Calculations with r2SCAN, run in VASP 6.6.1, provide the volume per atom and maximum atomic spin moment of the 13 crystals of space group R-3 that contain oxygen below.

```
crystal    volume per atom (Å³)  max. spin moment of an atom (μB)
BaLa2FeO6                 14.98                              1.91
La2FeBiO6                 14.49                              4.09
La2ScFeO6                 12.74                              4.11
CrGeO3                    12.68                              2.72
NaLa2FeO6                 12.25                              2.58
LaMnO3                    12.02                              4.32
Mn3WO6                    11.85                              4.49
CuSnO3                    11.27                              0.66
NiSnO3                    11.13                              1.68
TiCoO3                    10.21                              2.66
MnZnC2O6                   9.80                              4.58
MnSiO3                     9.46                              4.49
CoNiO3                     8.75                              1.16
```

- The table reveals no clear link between the volume per atom and the maximum atomic spin moment.
- Averaged over the 4 crystals that contain iron, the volume per atom is 13.62 Å³. The remaining crystals average 10.80 Å³.
- The table places BaLa2FeO6 at the top in volume per atom with 14.98 Å³ and CoNiO3 at the bottom with 8.75 Å³.